For 12 crystals that contain tin I calculated the formation energy, volume per atom and density with r2SCAN, using VASP 6.6.1. The results are in the table below. The mean atomic mass is not a calculated result. It follows from the formula.

\begin{tabular}{lrrrr}
\hline
crystal & formation energy (eV/atom) & volume per atom (Å³) & density (g/cm³) & mean atomic mass (u) \\
\hline
Hf3SnO8 (C222) & -3.37 & 13.817 & 7.83 & 65 \\
ZrHfSn2O8 (P422) & -2.78 & 11.186 & 7.86 & 53 \\
MnPd2Sn (Heusler) & -0.54 & 16.352 & 9.81 & 97 \\
Pd3Sn (Fm-3m) & -0.45 & 16.142 & 11.26 & 109 \\
Cu2SnS3 (Cc) & -0.43 & 19.966 & 4.74 & 57 \\
V10Si3Sn3 (P-62m) & -0.15 & 14.953 & 6.59 & 59 \\
LiAg2Sn (Pm-3m) & -0.13 & 18.154 & 7.81 & 85 \\
Si3Ge3Sn2 (Cm) & 0.11 & 24.497 & 4.57 & 67 \\
Si5Ge4Sn3 (P31m) & 0.14 & 24.437 & 4.46 & 66 \\
Ga5GeSn2 (P3m1) & 0.14 & 24.007 & 5.70 & 82 \\
Al5GeSn2 (P3m1) & 0.21 & 22.564 & 4.09 & 56 \\
Al2Sn (I4/mmm) & 0.25 & 19.961 & 4.79 & 58 \\
\hline
\end{tabular}

Of all entries, Pd3Sn has the highest density, at 11.26 g/cm³, and Al5GeSn2 has the lowest, at 4.09 g/cm³. On the whole, density falls as volume per atom rises in this table, with some exceptions. One exception is MnPd2Sn: its volume per atom is larger than that of Hf3SnO8 (16.352 Å³ against 13.817 Å³), yet its density is higher (9.81 g/cm³ against 7.83 g/cm³). MnPd2Sn has the larger volume per atom and still the higher density. Density is the mean atomic mass over the volume per atom, and the atoms of MnPd2Sn are heavier on average, 97 u compared with 65 u for Hf3SnO8. Mean density: 4.71 g/cm³ for the 4 crystals that contain germanium, 7.59 g/cm³ for all others.